### Calculated surface energy and mean nearest-neighbour distance of films that contain nitrogen

The calculations covered 10 films that contain nitrogen. They were done in UPET 0.3.1 with PET-OMat-S. The table records the surface energy and mean nearest-neighbour distance for each.

\begin{tabular}{lrrrr}
\hline
crystal & crystal structure & film & surface energy (J/m²) & mean nearest-neighbour distance (Å) \\
\hline
MgHf2IN3(110) & P4/mmm & 6.7 Å & 0.59 & 2.294 \\
Zr2HfN3(001) & Immm & 14.4 Å & 2.14 & 2.222 \\
HfTiCN(110) & P4/mmm & 11.1 Å & 1.31 & 2.156 \\
TaNbN2(100) & Amm2 & 7.4 Å & 2.69 & 2.141 \\
YSc4N5(100) & C2/m & 4.7 Å & 2.86 & 2.046 \\
NbVN2(100) & Imm2 & 4.3 Å & 2.66 & 2.023 \\
GaIn2N3(11-20) & P3m1 & 6.8 Å & 1.24 & 2.014 \\
Sc2GaN3(100) & Cmc2\_1 & 5.4 Å & 1.45 & 2.009 \\
CrN(11-20) & P6\_3/mmc & 4.0 Å & 2.35 & 1.902 \\
B2PN(11-20) & R3m & 10.1 Å & 0.35 & 1.645 \\
\hline
\end{tabular}

Knowing the mean nearest-neighbour distance did not help to predict the surface energy here. The two were not clearly related. By mean nearest-neighbour distance, HfTiCN(110) and TaNbN2(100) were almost twins, with 2.156 Å and 2.141 Å. By surface energy they were not, with 1.31 J/m² and 2.69 J/m².